Here we have calculated the minimum direct gaps for 15 crystals of three elements, using LDA as the method and FLEUR MaX-R8.1 as the program, and collected the results in a table. The geometry of each crystal was taken from a previous relaxation, which used HSE06+D3 as its method. The values of mean atomic mass are not outcomes of the calculations but follow from the formula of each crystal.

| crystal | mean atomic mass (u) | minimum direct gap (eV) |
|---|---|---|
| Bi2Te2S (R-3m) | 141.04 | 0.232 |
| Bi4As2Se3 (P-3m1) | 135.85 | 0.287 |
| Bi4P2Se3 (P-3m1) | 126.09 | 0.292 |
| Sb2TeSe2 (R-3m) | 105.81 | 0.423 |
| PdPt3S8 (R-3m) | 79.01 | 0.560 |
| Cu2GeCl6 (R-3) | 45.82 | 0.611 |
| Cu2SnCl6 (R-3) | 50.94 | 0.766 |
| InBiSe3 (R3m) | 112.14 | 0.879 |
| ScSiSe3 (P-31m) | 61.99 | 1.155 |
| La2Te2S (R-3m) | 113.02 | 1.171 |
| InBiS3 (R3m) | 84.00 | 1.212 |
| Zr3SeS5 (R3) | 56.99 | 1.215 |
| Mo2SeS3 (Pm) | 61.18 | 1.533 |
| ZrCu2Cl6 (R-3) | 47.89 | 1.707 |
| MoH3F3 (R3m) | 22.28 | 2.807 |

As a rule of thumb for this table, a higher mean atomic mass mostly comes with a smaller minimum direct gap, even if not every pair of crystals follows it. We should not expect the rule to hold for every pair. For InBiS3 and Cu2GeCl6, the mean atomic mass values are 84.00 u and 45.82 u, so InBiS3 has the higher one, but the minimum direct gap values are 1.212 eV and 0.611 eV, and the minimum direct gap of InBiS3 is larger. Averaged over the 5 crystals that contain bismuth, the minimum direct gap is 0.580 eV. For all the other crystals, the average is 1.195 eV.